The table below collects the band gap, lattice parameter a and formation energy for 8 crystals of space group Fd-3m, computed with rev-vdW-DF2 in VASP 6.6.1.

| crystal | band gap (eV) | a (Å) | formation energy (eV/atom) |
|---|---|---|---|
| MoO2 | 0.00 | 8.17 | -1.745 |
| P2O3 | 4.10 | 10.99 | -1.640 |
| Sb2O3 | 2.92 | 11.10 | -1.466 |
| Bi2O3 | 2.37 | 11.25 | -1.307 |
| MnS2 | 0.00 | 9.43 | -0.685 |
| CrS2 | 0.00 | 9.39 | -0.662 |
| SnS2 | 0.99 | 10.41 | -0.532 |
| CrSe2 | 0.00 | 9.91 | -0.412 |

Here's one grouping: 4 crystals that contain oxygen, with a mean band gap of 2.35 eV, and the others, with a mean of 0.25 eV. Most of the time, the crystal with the larger band gap is also the one with the larger lattice parameter a. Not every pair fits. With 4.10 eV, P2O3 has a larger band gap than Bi2O3 (2.37 eV), and still its lattice parameter a of 10.99 Å is smaller than that of Bi2O3, 11.25 Å.